### The density and lattice parameter a of crystals of the CsCl type

We calculated the density and lattice parameter a for 11 crystals of the CsCl type with r2SCAN in VASP, and the results are listed below. You do not need a calculation for the mean atomic mass: it comes straight from the formula.

```
crystal  mean atomic mass (u)  density (g/cm³)  a (Å)
YCd                     100.7              6.4   3.74
YHg                     144.7              9.4   3.71
YZn                      77.1              5.7   3.56
LuAg                    141.4             10.7   3.53
ErZn                    116.3              8.9   3.52
HfCo                    118.7             12.5   3.16
TaCu                    122.2             13.6   3.10
VRe                     118.6             14.3   3.02
CuPt                    129.3             16.0   2.99
AgF                      63.4              8.0   2.98
NiPt                    126.9             16.3   2.96
```

As a general tendency, the lattice parameter a is smaller where the density is higher. HfCo and AgF go against this. With 12.5 g/cm³, HfCo has the higher density (for AgF it is 8.0 g/cm³), but the lattice parameter a of HfCo, 3.16 Å, is larger than that of AgF, 2.98 Å. For YZn 3.56 Å, YCd 3.74 Å, YHg 3.71 Å, where one element moves down its group and the rest stays the same, the lattice parameter a does not follow a single direction. The crystals that contain yttrium, 3 in all, have a mean lattice parameter a of 3.67 Å, while the other crystals have a mean of 3.16 Å.